## Films with (11-20) faces that contain boron: work function and surface energy

Shown below are 7 films with (11-20) faces that contain boron with their work function and surface energy. All values were calculated with PBEsol using the unnamed plane-wave code.

```
crystal            crystal structure    film  work function (eV)  surface energy (J/m²)
HfB2(11-20)                   P6/mmm   6.3 Å                 4.3                   3.95
Ga2InB2Sb5(11-20)                R3m   6.1 Å                 4.2                   0.32
InBSbN(11-20)                    R3m   9.0 Å                 4.4                   0.58
AlB2AsP2(11-20)                 P3m1  10.0 Å                 4.6                   0.72
TiB2(11-20)                   P6/mmm   6.0 Å                 4.7                   4.39
Ta2BP(11-20)                    R-3m   8.3 Å                 4.5                   2.76
GaBSb2(11-20)                    R3m   6.0 Å                 4.1                   0.47
```

As a rule, the crystals with the higher surface energy are also those whose work function is larger. One counterexample is HfB2(11-20), whose surface energy of 3.95 J/m² is higher than that of AlB2AsP2(11-20) (0.72 J/m²), although its work function, 4.3 eV, is smaller than the 4.6 eV of AlB2AsP2(11-20). Of the crystals listed, 3 contain antimony. Their mean work function is 4.2 eV, while that of the others is 4.5 eV. The largest work function in the table belongs to TiB2(11-20) (4.7 eV), the smallest to GaBSb2(11-20) (4.1 eV).